## The change in volume per atom, substitution energy and distance to the site's neighbours of point defects in crystals that contain tungsten

The table below lists the change in volume per atom, substitution energy and distance to the site's neighbours of 12 point defects in crystals that contain tungsten. All values were calculated with PET-OMAD-S in UPET 0.3.1.

| crystal | crystal structure | defect | change in volume (%) | substitution energy (eV) | mean distance to neighbours (Å) |
|---|---|---|---|---|---|
| WMoSi4C6 | P3m1 | Bi-doped, cell of 48 atoms | 2.496 | 4.8 | 2.16 |
| WN | WC type | As-doped, cell of 36 atoms | 3.809 | 3.5 | 2.41 |
| HfW2 | cubic Laves | Mo-doped, cell of 24 atoms | -1.178 | 1.5 | 3.14 |
| WSi2 | Immm | Zn-doped, −0.5% biaxial strain in the (100) plane, cell of 27 atoms | 0.167 | 1.0 | 2.62 |
| W3Si5Ge | Fmm2 | As-doped, cell of 27 atoms | 0.745 | 1.0 | 2.66 |
| Ti3Al2W3C4 | P-3m1 | Nb-doped, cell of 48 atoms | 0.332 | 0.8 | 2.13 |
| CrAl10W | P312 | Ge-doped, cell of 36 atoms | 0.165 | 0.7 | 2.78 |
| Al5CuW2 | P4/mmm | Ge-doped, cell of 32 atoms | -0.074 | 0.4 | 2.75 |
| TaWSi4 | C2/m | Zr-doped, cell of 36 atoms | 1.010 | 0.3 | 2.70 |
| Rh3W | P6_3/mmc | Mo-doped, cell of 24 atoms | -0.111 | 0.1 | 2.70 |
| AgW4 | I4/mmm | In-doped, cell of 25 atoms | 0.840 | -0.7 | 2.99 |
| WMoO6 | P4cc | Ta-doped, cell of 32 atoms | 3.263 | -1.6 | 1.92 |

At 4.8 eV, the substitution energy of Bi-doped WMoSi4C6 is the highest in the table. At the other end stands Ta-doped WMoO6, with -1.6 eV. In these data, the distance to the site's neighbours and the substitution energy appear unrelated. The distance to the site's neighbours hardly separates Bi-doped WMoSi4C6 (2.16 Å) from Nb-doped Ti3Al2W3C4 (2.13 Å). The substitution energy does, with 4.8 eV against 0.8 eV.

The defects are neutral. Their energies refer to atoms exchanged with the pure elements.